Worked example: minimum direct gap and refractive index of crystals of four elements

We start from a table of 7 crystals of four elements. The columns give the minimum direct gap and refractive index, which were obtained from LDA calculations run in VASP 6.6.1. The structures used here were relaxed beforehand with PBEsol.

\begin{tabular}{lrrr}
\hline
crystal & structure & minimum direct gap (eV) & long-wavelength refractive index \\
\hline
MgSc2HfO6 & R3 & 4.53 & 2.10 \\
Lu2MgHfO6 & R3 & 4.47 & 2.05 \\
Li2TaNbO6 & Amm2 & 3.39 & 1.84 \\
ScGaIn2O6 & R3 & 2.57 & 2.18 \\
ZrTiPb2O6 & Pmm2 & 2.24 & 2.55 \\
AlIn2B3N6 & P31m & 2.02 & 2.51 \\
ScGaInN3 & P3m1 & 1.80 & 3.07 \\
\hline
\end{tabular}

Reading down the refractive index column, ScGaInN3 has the highest value at 3.07, and Li2TaNbO6 has the lowest at 1.84. Now compare minimum direct gap with refractive index. On the whole, the crystals with a larger minimum direct gap are the ones whose refractive index is lower. A departure from this is found for MgSc2HfO6 and Li2TaNbO6. Although the minimum direct gap of MgSc2HfO6 is larger (4.53 eV versus 3.39 eV), its refractive index is higher (2.10 versus 1.84). Among the crystals, 3 contain indium. Their refractive index averages 2.59, and that of the other crystals averages 2.13.